The table lists the bulk modulus, Poisson's ratio and Young's modulus of 13 crystals of three elements, calculated with MACE-MPA-0 in MACE.

| crystal | structure | bulk modulus (GPa) | Poisson's ratio | Young's modulus (GPa) |
|---|---|---|---|---|
| MgCdO2 | P4/mmm | 137 | 0.2998 | 165.20 |
| TiZn2Ni | Heusler | 123 | 0.3459 | 114.02 |
| NiCu3O4 | Fmmm | 130 | 0.3884 | 87.06 |
| CoMoSi | half-Heusler | 238 | 0.3288 | 244.90 |
| ScSbO3 | R3m | 84 | 0.3102 | 95.53 |
| Pb2SeS | Pmn2_1 | 39 | 0.2893 | 49.31 |
| CaLu2S4 | spinel | 60 | 0.3872 | 40.79 |
| LiGa2Ag | P2/m | 49 | 0.3451 | 45.96 |
| Cd2SnO4 | Pbam | 136 | 0.3538 | 118.98 |
| KLuTe2 | R-3m | 28 | 0.2541 | 41.23 |
| Si3Ge3Sn2 | Pc | 64 | 0.2898 | 80.59 |
| SnPb5O8 | P4_22_12 | 45 | 0.3461 | 41.24 |
| TiNiSi | half-Heusler | 142 | 0.2864 | 181.99 |

The highest Young's modulus belongs to CoMoSi, the lowest to CaLu2S4. The bulk modulus tends to be higher where the Young's modulus is higher. Compare Pb2SeS and CaLu2S4: the Young's modulus is 49.31 GPa against 40.79 GPa, the bulk modulus 39 GPa against 60 GPa, so Pb2SeS combines a higher Young's modulus with a bulk modulus that is lower. The 3 crystals that contain silicon have a mean Young's modulus of 169.16 GPa, the others one of 79.93 GPa.